# Point defects in crystals that contain zinc: maximum atomic spin moment and maximum gap near the Fermi level

The following table gives the maximum atomic spin moment and maximum gap near the Fermi level of 6 point defects in crystals that contain zinc, as calculated with PBE0 in VASP. Before these calculations, the structures were relaxed with r2SCAN.

\begin{tabular}{lrrrr}
\hline
crystal & crystal structure & defect & max. spin moment of an atom (μB) & max. gap near the Fermi level (eV) \\
\hline
Mg5ZnO6 & C2/m & Mg vacancy (site 1 of 3), cell of 23 atoms & 0.329 & 4.6 \\
Mg2Zn3O5 & Imm2 & Mn-doped, cell of 30 atoms & 4.479 & 3.2 \\
ZnS & P6\_3mc & Zr-doped, cell of 32 atoms & 1.183 & 2.5 \\
MgZn2O3 & P3m1 & Ag-doped, cell of 48 atoms & 0.276 & 1.7 \\
ZnCdTe2 & R3m & In-doped, cell of 28 atoms & 0.136 & 0.9 \\
Zn2CdO3 & R3 & P-doped, cell of 24 atoms & 0.298 & 0.5 \\
\hline
\end{tabular}

Crystals with a larger maximum gap near the Fermi level generally also had a larger maximum atomic spin moment. A comparison of the Mg vacancy in Mg5ZnO6 and Mn-doped Mg2Zn3O5 gave a contrary result: the Mg vacancy in Mg5ZnO6 had a larger maximum gap near the Fermi level (4.6 eV, against 3.2 eV for Mn-doped Mg2Zn3O5), but its maximum atomic spin moment was smaller (0.329 μB, against 4.479 μB). The 3 crystals that contain magnesium had a mean maximum gap near the Fermi level of 3.2 eV, against 1.3 eV for the others. The largest maximum gap near the Fermi level in the table was found for the Mg vacancy in Mg5ZnO6 (4.6 eV), the smallest for P-doped Zn2CdO3 (0.5 eV).